Calculated formation energy, minimum optical phonon frequency and volume per atom for crystals of space group I4/mmm

We consider 11 crystals of space group I4/mmm. Their formation energy, minimum optical phonon frequency and volume per atom were computed in UPET 0.3.1 at the PET-OMat-S level and are listed below.

```
crystal       formation energy (eV/atom)  min. optical phonon at Γ (cm⁻¹)  volume per atom (Å³)
TaV2N3                           -1.0254                           -41.34                   9.7
Mg2FeNi4RhC2                     -0.1656                            99.83                  11.4
AlGa2Fe9                         -0.1190                            86.78                  11.8
FeCo4Pt3                         -0.0884                            39.47                  13.0
Ru6W                              0.1131                            81.33                  14.2
Al3Cu                            -0.0291                           122.94                  15.1
NbAl3                            -0.4200                           175.48                  16.0
Nb8Cr                             0.0444                            99.53                  17.6
ScAu2                            -0.8358                            87.66                  18.7
Ti2Pb3S7                         -0.7368                          -147.12                  22.9
Zr4As4C                          -0.4406                            23.53                  26.5
```

The volume per atom spans a range from 9.7 Å³ for TaV2N3 to 26.5 Å³ for Zr4As4C. The table gives no sign of a clear link between the volume per atom and the formation energy. On average, the volume per atom is 12.1 Å³ for the 3 crystals that contain iron, and 17.6 Å³ for the rest. The table reports imaginary phonon frequencies as negative numbers. A structure with an imaginary frequency is not stable in this form.